Crystals that contain lead: calculated density, volume per atom, band gap and effective hole mass

This memo reports the density, volume per atom, band gap and effective hole mass of 6 crystals that contain lead. All values were calculated with r2SCAN+rVV10 using the unnamed plane-wave code.

```
crystal	density (g/cm³)	volume per atom (Å³)	band gap (eV)	hole mass (mₑ)
BaTi2PbO6 (Pmm2)	7.1	12.59	2.22	0.61
ThPbBr6 (P-31c)	5.3	35.85	3.52	0.63
ThPbI2Br4 (Cc)	5.4	38.78	3.18	0.70
ZrAl2PbO6 (R32)	7.2	10.38	2.40	1.25
La2ZrPbO6 (R32)	6.5	17.21	2.02	2.09
Ba2CaTi4PbO12 (Fmm2)	6.1	12.36	2.61	2.44
```

The largest volume per atom in the table belongs to ThPbI2Br4 (38.78 Å³). The smallest belongs to ZrAl2PbO6 (10.38 Å³). The data indicate that density and volume per atom tend to move in opposite directions. A higher density is mostly accompanied by a smaller volume per atom. One exception is BaTi2PbO6, compared with Ba2CaTi4PbO12. Although the density of BaTi2PbO6 is higher (7.1 g/cm³ against 6.1 g/cm³), its volume per atom (12.59 Å³) is larger than that of Ba2CaTi4PbO12 (12.36 Å³). The higher density of BaTi2PbO6 relative to Ba2CaTi4PbO12, despite its larger volume per atom, is explained by atomic mass. Its atoms average 54 u, compared with 45 u for Ba2CaTi4PbO12. It should be kept in mind that these calculations do not show whether every crystal listed can be made. Some are known only on paper.